### Calculated effective hole mass and band gap for crystals of three elements

For 15 crystals of three elements, effective hole mass and band gap were calculated with PBE+D3 in SIESTA, and the table gives the results. Relaxation of the structures was done earlier, with PBE. Mean atomic mass needs no calculation and is derived from the formula.

```
crystal   structure  hole mass (mₑ)  band gap (eV)  mean atomic mass (u)
Sn2Bi2O7      Fd-3m            3.37            2.7                    70
Al3InO6          R3            2.33            3.5                    29
LuAl3O6          R3            2.30            4.9                    35
Mg4CdO5        Immm            1.87            2.2                    29
AlGaO3          R3c            1.54            3.6                    29
Si3SnO8        Imm2            1.43            2.9                    28
Mg3B2Se6       Pnnm            0.99            1.4                    52
ZnSiS3          R3c            0.65            0.4                    38
Al5InP6        P31m            0.40            1.9                    36
Al4AsP3          Cm            0.32            1.5                    34
Al3As2P        P3m1            0.27            1.4                    44
Al5As4P         R3m            0.26            1.5                    47
AlGa4P5         I-4            0.23            1.7                    46
AlIn5P6        P31m            0.20            1.0                    66
Ga3In4P7        R3m            0.15            0.6                    63
```

At the ends of the effective hole mass range stand Ga3In4P7, with 0.15 mₑ, and Sn2Bi2O7, with 3.37 mₑ. As a rule, though not in every case, the crystals with a larger effective hole mass also have a larger band gap. An exception is ZnSiS3. Its effective hole mass, 0.65 mₑ, is larger than that of AlGa4P5, 0.23 mₑ, but its band gap, 0.4 eV, is smaller than the 1.7 eV of AlGa4P5. Mean effective hole mass: 2.14 mₑ for the 6 crystals that contain oxygen, 0.39 mₑ for the others.

Measured band gaps are usually larger than those calculated with PBE+D3.